Below are the electron affinity, minimum direct gap and ionisation energy for 11 films with (11-20) faces that contain oxygen, calculated with PBEsol as implemented in CP2K 2026.2. Before these calculations, all structures had been relaxed with r2SCAN.

| crystal | crystal structure | film | electron affinity (eV) | minimum direct gap (eV) | ionisation energy (eV) |
|---|---|---|---|---|---|
| TiO2(11-20) | P6_222 | 12.4 Å | 4.139 | 3.2 | 7.3 |
| PdAs2O6(11-20) | P-31m | 4.9 Å | 5.811 | 1.5 | 7.3 |
| LiSbO3(11-20) | R-3 | 5.2 Å | 5.192 | 1.9 | 7.1 |
| BaMgC2O6(11-20) | R-3m | 7.5 Å | 2.747 | 3.8 | 6.5 |
| LiNbO3(11-20) | R3c | 5.1 Å | 2.799 | 3.6 | 6.4 |
| LaAlO3(11-20) | R-3c | 8.0 Å | 2.519 | 3.7 | 6.2 |
| InGaZnO4(11-20) | R3m | 8.3 Å | 4.799 | 1.4 | 6.1 |
| MgHfIn2O6(11-20) | P-3m1 | 5.2 Å | 3.877 | 1.7 | 5.6 |
| MgZnO2(11-20) | R3m | 4.8 Å | 3.599 | 2.0 | 5.6 |
| RbSrCO3F(11-20) | P-6m2 | 10.5 Å | 1.574 | 3.6 | 5.2 |
| BaSrO2(11-20) | P-6m2 | 7.3 Å | 0.807 | 1.2 | 2.0 |

On the whole, a larger electron affinity goes along with a higher ionisation energy in this set. One pair that goes against the trend is InGaZnO4(11-20) and BaMgC2O6(11-20). The electron affinity is 4.799 eV for InGaZnO4(11-20) and 2.747 eV for BaMgC2O6(11-20), while the ionisation energy is 6.1 eV and 6.5 eV, so the ionisation energy of InGaZnO4(11-20) is lower despite its larger electron affinity. PdAs2O6(11-20) has the largest electron affinity in the table at 5.811 eV, while BaSrO2(11-20) has the smallest at 0.807 eV.